This table covers 13 crystals with the zinc-blende structure. It shows density, elastic constant C12 and lattice parameter a. These were computed with PET-MAD-S 1.6, using UPET 0.3.1.

| crystal | density (g/cm³) | C12 (GPa) | a (Å) |
|---|---|---|---|
| PtGe | 10.309 | 117.6 | 5.567 |
| HgS | 7.386 | 50.0 | 5.937 |
| InN | 6.859 | 120.4 | 4.996 |
| SnC | 6.742 | 99.5 | 5.050 |
| CuTe | 6.367 | 57.3 | 5.842 |
| CuI | 5.824 | 40.5 | 6.011 |
| InSb | 5.616 | 35.4 | 6.541 |
| ZrC | 5.214 | 130.2 | 5.085 |
| BAs | 5.199 | 67.8 | 4.785 |
| CdS | 4.728 | 55.7 | 5.877 |
| InP | 4.706 | 52.1 | 5.904 |
| BeSe | 4.243 | 50.5 | 5.164 |
| MgSe | 3.248 | 40.4 | 5.955 |

There is a tendency here. A larger lattice parameter a mostly means a lower elastic constant C12. Compare ZrC with BAs. ZrC has the larger lattice parameter a: 5.085 Å against 4.785 Å. Its elastic constant C12 is higher, though: 130.2 GPa against 67.8 GPa.